# Table of formation energy, density of states near the Fermi level and mean nearest-neighbour distance for crystals of space group R3m

For 10 crystals of space group R3m, we calculated the formation energy, density of states near the Fermi level and mean nearest-neighbour distance with r2SCAN+rVV10, using VASP, and collect the results in the following table. The column with the mean atomic mass contains no calculated values. These follow from the formula of each crystal.

```
crystal	formation energy (eV/atom)	mean atomic mass (u)	DOS within 0.2 eV of the Fermi level (states/eV per atom)	mean nearest-neighbour distance (Å)
Si2C3	0.511	18.44	0.1	1.733
Si4Ge2SnC3	0.108	41.23	0.2	2.077
AlGaAsN	-0.159	46.41	0.2	2.030
GeP	-0.006	51.80	0.0	2.341
AlGaSbN	-0.172	58.12	0.2	2.103
SnP	0.025	74.84	0.0	2.538
GaBBiAs	0.241	91.11	0.3	2.284
Ga2In3Sb4As	-0.211	104.59	0.0	2.658
SnPbSe3	-0.460	112.56	0.2	2.769
In2GeTe4	-0.285	116.10	0.2	2.893
```

- Of all entries, Si2C3 shows the highest formation energy, at 0.511 eV/atom, while SnPbSe3 shows the lowest formation energy, at -0.460 eV/atom.
- In most cases, a higher formation energy goes together with a lower mean atomic mass.
- GaBBiAs is an exception to this trend: its formation energy is higher than that of AlGaAsN (0.241 eV/atom against -0.159 eV/atom), yet its mean atomic mass is higher (91.11 u against 46.41 u).